**The mean nearest-neighbour distance, ionisation energy and band gap of films that contain arsenic**

For 13 films that contain arsenic, the mean nearest-neighbour distance, ionisation energy and band gap were calculated with r2SCAN using the unnamed code, and the results are collected in the following table.

| crystal | crystal structure | film | mean nearest-neighbour distance (Å) | ionisation energy (eV) | band gap (eV) |
|---|---|---|---|---|---|
| AlIn4Sb3As2(11-20) | R3m | 6.8 Å | 2.6663 | 5.000 | 0.53 |
| In5Sb2AsP2(11-20) | R3m | 6.5 Å | 2.6279 | 5.109 | 0.70 |
| In2AsP(110) | I-42d | 12.9 Å | 2.5629 | 5.249 | 1.15 |
| Ga2InAs3(100) | I-4m2 | 10.4 Å | 2.4798 | 5.050 | 1.08 |
| Ga4Sb2AsP(11-20) | – | 8 Å, P at the surface | 2.4475 | 5.020 | 1.10 |
| Ga2SbAs(11-20) | P3m1 | 4.2 Å | 2.4458 | 5.508 | 1.77 |
| GaAlAs2(11-20) | P3m1 | 16.0 Å | 2.4351 | 5.363 | 1.48 |
| Ga2InAsP2(010) | Imm2 | 12.0 Å | 2.4002 | 5.268 | 0.92 |
| Ga4BSb2As3(11-20) | R3m | 8.0 Å | 2.3858 | 4.935 | 0.75 |
| Ga3As2P(100) | Imm2 | 7.9 Å | 2.3688 | 5.339 | 1.37 |
| CuAsS(100) | Pnma | 16.9 Å | 2.2553 | 4.386 | 0.18 |
| Be5Sn5As4P6(110) | – | 10 Å, As at the surface | 2.2524 | 5.124 | 0.57 |
| KNa2AsO4(100) | I-42m | 11.5 Å | 1.9579 | 6.569 | 3.96 |

The highest ionisation energy in the table belongs to KNa2AsO4(100) (6.569 eV), while CuAsS(100) has the lowest (4.386 eV). In general, the ionisation energy is higher where the band gap is larger, with some exceptions. Not every pair follows this rule. With 1.10 eV against 0.57 eV, Ga4Sb2AsP(11-20) has a larger band gap than Be5Sn5As4P6(110), but its ionisation energy is lower: 5.020 eV compared with 5.124 eV.